### Band gap, electron affinity and ionisation energy of films that contain sodium

Calculations with HSEsol in VASP 6.6.1 supplied the band gap, electron affinity and ionisation energy shown for the 13 films that contain sodium in this table. Structural relaxation was done separately, with PBEsol, prior to the calculations reported here.

| crystal | crystal structure | film | band gap (eV) | electron affinity (eV) | ionisation energy (eV) |
|---|---|---|---|---|---|
| NaZnP(100) | P4/nmm | 12.0 Å | 1.5 | 2.7 | 4.2 |
| NaBeAs(11-20) | P6_3/mmc | 3.8 Å | 2.3 | 2.4 | 4.7 |
| NaLi9O5(311) | – | 14 Å, Na at the surface | 2.5 | 1.0 | 3.5 |
| Na2Ag5Br7(110) | – | 14 Å, Na at the surface | 2.5 | 2.9 | 5.4 |
| NaLiH4N2(010) | Fdd2 | 6.3 Å | 3.5 | 1.4 | 4.8 |
| Na4H2ClF(11-20) | – | 7 Å, F at the surface | 3.7 | 1.0 | 4.7 |
| Na2HCl(11-20) | – | 7 Å, Cl at the surface | 4.2 | 1.3 | 5.5 |
| Na4H2ICl(11-20) | – | 7 Å, I at the surface | 4.3 | 1.8 | 6.0 |
| Na4H2BrCl(11-20) | – | 7 Å, Br at the surface | 4.3 | 1.5 | 5.8 |
| KNaI2(11-20) | R-3m | 9.4 Å | 4.4 | 1.9 | 6.3 |
| NaI(110) | rock salt | 4.5 Å | 4.4 | 2.1 | 6.5 |
| NaAgH2F4(010) | C2/m | 7.0 Å | 4.7 | 2.6 | 7.3 |
| NaCl(110) | rock salt | 21.8 Å | 5.7 | 1.6 | 7.3 |

There is a broad tendency for the ionisation energy to follow the band gap, so that a larger band gap mostly comes with a higher ionisation energy. Among the crystals that break the pattern are Na4H2ClF(11-20) and Na2Ag5Br7(110), where a larger band gap for Na4H2ClF(11-20) (3.7 eV against 2.5 eV) goes with a lower ionisation energy (4.7 eV against 5.4 eV). Averaged over the 5 crystals that contain chlorine, the band gap is 4.4 eV, against 3.2 eV for the rest. No crystal here exceeds NaCl(110) in band gap, and none falls below NaZnP(100), whose value of 1.5 eV compares with 5.7 eV for NaCl(110).